For 12 crystals of space group P4/mmm we calculated the mean nearest-neighbour distances with RPBE, using GPAW 26.7.0. The results are collected in the table below. Mean atomic masses were computed from the chemical formulae and do not depend on the calculations.

```json
[
  {"crystal": "Ge2TeS", "mean nearest-neighbour distance (Å)": 2.907, "mean atomic mass (u)": 76.2},
  {"crystal": "ZrHfN2", "mean nearest-neighbour distance (Å)": 2.295, "mean atomic mass (u)": 74.4},
  {"crystal": "Al2Cu", "mean nearest-neighbour distance (Å)": 2.538, "mean atomic mass (u)": 39.2},
  {"crystal": "Ga2Fe", "mean nearest-neighbour distance (Å)": 2.583, "mean atomic mass (u)": 65.1},
  {"crystal": "FeSi2", "mean nearest-neighbour distance (Å)": 2.364, "mean atomic mass (u)": 37.3},
  {"crystal": "GeSiC2", "mean nearest-neighbour distance (Å)": 2.130, "mean atomic mass (u)": 31.2},
  {"crystal": "TiVC2", "mean nearest-neighbour distance (Å)": 2.129, "mean atomic mass (u)": 30.7},
  {"crystal": "HfTiN2", "mean nearest-neighbour distance (Å)": 2.222, "mean atomic mass (u)": 63.6},
  {"crystal": "AlSb", "mean nearest-neighbour distance (Å)": 3.105, "mean atomic mass (u)": 74.4},
  {"crystal": "InSb", "mean nearest-neighbour distance (Å)": 3.363, "mean atomic mass (u)": 118.3},
  {"crystal": "HfCrN2", "mean nearest-neighbour distance (Å)": 2.207, "mean atomic mass (u)": 64.6},
  {"crystal": "K2TaNbO6", "mean nearest-neighbour distance (Å)": 2.193, "mean atomic mass (u)": 44.8}
]
```

InSb shows the largest mean nearest-neighbour distance (3.363 Å) and TiVC2 the smallest (2.129 Å). Broadly speaking, the mean nearest-neighbour distance follows the mean atomic mass: where one is higher, the other is usually larger. The comparison of HfCrN2 with Al2Cu runs counter to this trend. Although HfCrN2 has the higher mean atomic mass of the two (64.6 u against 39.2 u), its mean nearest-neighbour distance is smaller (2.207 Å against 2.538 Å).